# Crystals that contain titanium, formation energy and density from calculation

Table contents: formation energy and density of 8 crystals that contain titanium, from PBEsol calculations performed with VASP.

<table>
<tr><th>crystal</th><th>structure</th><th>formation energy (eV/atom)</th><th>density (g/cm³)</th></tr>
<tr><td>Zr2Ti2SiGe</td><td>P4mm</td><td>-0.5004</td><td>5.93</td></tr>
<tr><td>Zr3Ti5Si8</td><td>Pm</td><td>-0.8916</td><td>4.91</td></tr>
<tr><td>Ti5GeSnC5</td><td>Cm</td><td>-0.2177</td><td>5.82</td></tr>
<tr><td>ZrHfTi2Si4</td><td>Pmmm</td><td>-0.5735</td><td>6.31</td></tr>
<tr><td>Y3TiN4</td><td>Pm-3m</td><td>-1.7309</td><td>5.90</td></tr>
<tr><td>TiTaNbC3</td><td>P-3m1</td><td>-0.7730</td><td>9.30</td></tr>
<tr><td>Ti4Fe3Co</td><td>Im-3m</td><td>-0.4607</td><td>6.98</td></tr>
<tr><td>Ti2SnPbS6</td><td>P4/mmm</td><td>-0.7667</td><td>4.94</td></tr>
</table>

The data give no consistent trend linking density to formation energy. The formation energy of Ti5GeSnC5, -0.2177 eV/atom, is the maximum of the set. The minimum, -1.7309 eV/atom, belongs to Y3TiN4. For TiTaNbC3 and Ti2SnPbS6, formation energy agrees closely (-0.7730 eV/atom against -0.7667 eV/atom), but density does not (9.30 g/cm³ against 4.94 g/cm³).